Each of the 16 crystals of space group Pmmm that contain platinum in the table was calculated with PET-OMat-S using UPET 0.3.1, and the columns give their shear modulus, Poisson's ratio, lattice parameter a and minimum optical phonon frequency.

\begin{tabular}{lrrrr}
\hline
crystal & shear modulus (GPa) & Poisson's ratio & a (Å) & min. optical phonon at Γ (cm⁻¹) \\
\hline
InCuAgPt & 34.55 & 0.372 & 3.9662 & 69.34 \\
CoCuAgPt & 36.04 & 0.384 & 3.4876 & 96.92 \\
AlAgPtRh & 49.07 & 0.371 & 3.5342 & 77.85 \\
MnFe3Pd2Pt2 & 53.55 & 0.305 & 3.7107 & 82.00 \\
Mn2NiPt & 56.26 & 0.321 & 2.8438 & 128.96 \\
CoCuPdPt & 61.72 & 0.330 & 3.5671 & 106.89 \\
FePd2Pt & 80.39 & 0.200 & 2.7173 & 102.39 \\
Fe3Ni4Pt & 81.63 & 0.297 & 2.5892 & 93.69 \\
Co2PdPt & 88.79 & 0.251 & 2.6809 & 91.17 \\
CoNiPt2 & 94.02 & 0.287 & 2.6986 & 80.99 \\
Co2NiPt & 94.57 & 0.277 & 2.6117 & 112.94 \\
FeCoNiPt & 96.33 & 0.271 & 3.6285 & 129.58 \\
CoPdPtRu & 96.56 & 0.296 & 3.7902 & 112.96 \\
MnCoNiPt & 96.57 & 0.180 & 3.6541 & 143.38 \\
Fe3CoNi5Pt3 & 108.94 & 0.238 & 3.6370 & 89.80 \\
FeCoPt2 & 130.75 & -0.098 & 2.6634 & 96.03 \\
\hline
\end{tabular}

The highest shear modulus in the table belongs to FeCoPt2 (130.75 GPa), the lowest to InCuAgPt (34.55 GPa). Crystals with a higher Poisson's ratio tend to have a lower shear modulus, although the trend is not without exceptions.

An exception is found in CoPdPtRu and FePd2Pt, where the crystal with the higher Poisson's ratio, CoPdPtRu (0.296 against 0.200), has the higher shear modulus, 96.56 GPa against 80.39 GPa. If we separate the 3 crystals that contain silver from the others, their mean shear modulus is 39.89 GPa against 87.70 GPa.

A calculation of this kind does not establish that a crystal can be made, and some of the crystals considered here exist only on paper.